Listed here are 9 crystals of three elements with their formation energy and volume per atom, calculated with PBEsol in Quantum ESPRESSO.

| crystal | formation energy (eV/atom) | volume per atom (Å³) |
|---|---|---|
| Mg4CdO5 (Immm) | -2.383 | 10.22 |
| Hg3TeSe2 (P3m1) | -0.156 | 30.83 |
| Cd4HgTe5 (Cm) | -0.318 | 34.44 |
| Ti2SnB (P6_3/mmc) | -0.567 | 15.56 |
| Ge3Sn4C (P-43m) | 0.355 | 24.94 |
| Ta3NbN5 (Cm) | -1.294 | 11.02 |
| Zn5CdS6 (P3m1) | -0.775 | 20.04 |
| VNiAs (half-Heusler) | -0.189 | 14.21 |
| Nb5C2N3 (R-3m) | -0.998 | 10.73 |

Ge3Sn4C has the highest formation energy, at 0.355 eV/atom, and Mg4CdO5 the lowest, at -2.383 eV/atom. Crystals with a higher formation energy mostly have a larger volume per atom as well.

The tendency does not hold for Ge3Sn4C and Cd4HgTe5. Although the formation energy of Ge3Sn4C is higher (0.355 eV/atom against -0.318 eV/atom), its volume per atom is smaller (24.94 Å³ against 34.44 Å³). The 3 crystals that contain cadmium have a mean formation energy of -1.159 eV/atom. The others have a mean of -0.475 eV/atom.